Here we look at 14 crystals that contain vanadium. Their density and volume per atom were calculated with PBEsol, using VASP, and are collected in the table. The mean atomic mass is taken from the formula, not computed in the calculations.

```
crystal            mean atomic mass (u)  density (g/cm³)  volume per atom (Å³)
VW2N3 (Immm)                      76.77            13.25                 9.624
HfVSi2Ge2 (F222)                  71.81             7.96                14.985
Ta3Nb3V2N8 (P3m1)                 64.72            10.60                10.135
VMo2N (P6_3/mmc)                  64.21             8.41                12.679
Li3VTe3S (R3m)                    60.83             3.31                30.523
La6TiVO12 (P-62m)                 56.21             4.73                19.753
V2SeS (Imm2)                      53.23             6.36                13.887
HfTiVN3 (P-3m1)                   53.22             9.09                 9.727
VIn3O6 (R3)                       49.14             6.78                12.030
HfTiNbVO8 (Pmmm)                  41.52             6.23                11.073
V3B2 (P4/mbm)                     34.89             6.01                 9.632
KVSO (Pmm2)                       34.52             2.78                20.604
ScV4N5 (P4/mmm)                   31.88             3.52                15.039
Li2VO2 (C2/m)                     19.36             3.81                 8.451
```

Crystals with a higher mean atomic mass mostly have a higher density as well. Not every pair follows this. Although Li3VTe3S has a higher mean atomic mass than HfTiNbVO8 (60.83 u against 41.52 u), its density is lower (3.31 g/cm³ against 6.23 g/cm³). Why is Li3VTe3S less dense than HfTiNbVO8 when its atoms are heavier? Its atoms take up more room, 30.523 Å³ against 11.073 Å³ per atom, and that accounts for the difference. We see the same departure from the trend for La6TiVO12 and VIn3O6. Although La6TiVO12 has a higher mean atomic mass than VIn3O6 (56.21 u versus 49.14 u), its density (4.73 g/cm³) is lower than that of VIn3O6 (6.78 g/cm³). The lower density of La6TiVO12 comes from its volume per atom of 19.753 Å³, against 12.030 Å³ for VIn3O6. This holds even though its atoms are heavier on average. Looking down the density column, the largest value belongs to VW2N3 (13.25 g/cm³) and the smallest to KVSO (2.78 g/cm³).